Values of work function and mean nearest-neighbour distance are given for 10 films that contain carbon. All were obtained from LDA calculations performed with Quantum ESPRESSO.

| crystal | crystal structure | film | work function (eV) | mean nearest-neighbour distance (Å) |
|---|---|---|---|---|
| ZrHfC2(110) | P4/mmm | 4.6 Å | 3.287 | 2.183 |
| RbC8(10-10) | P6/mmm | 17.1 Å | 3.318 | 1.589 |
| Hf2CN(10-10) | R-3m | 3.7 Å | 3.888 | 2.050 |
| ZrHf2C3(001) | Immm | 14.6 Å | 3.939 | 2.244 |
| HfC(110) | rock salt | 8.1 Å | 4.027 | 2.217 |
| TaNbC2(11-20) | R-3m | 7.8 Å | 4.216 | 2.128 |
| TiVCN(11-20) | R3m | 4.4 Å | 4.256 | 1.972 |
| HfMoCN(11-20) | P3m1 | 8.8 Å | 4.288 | 2.092 |
| Ta2VC3(001) | Immm | 18.3 Å | 4.364 | 2.120 |
| SiC(11-20) | R-3m | 7.7 Å | 5.070 | 1.669 |

For these crystals, the mean nearest-neighbour distance and the work function appear unrelated. The largest and smallest values of the work function are those of SiC(11-20) (5.070 eV) and ZrHfC2(110) (3.287 eV).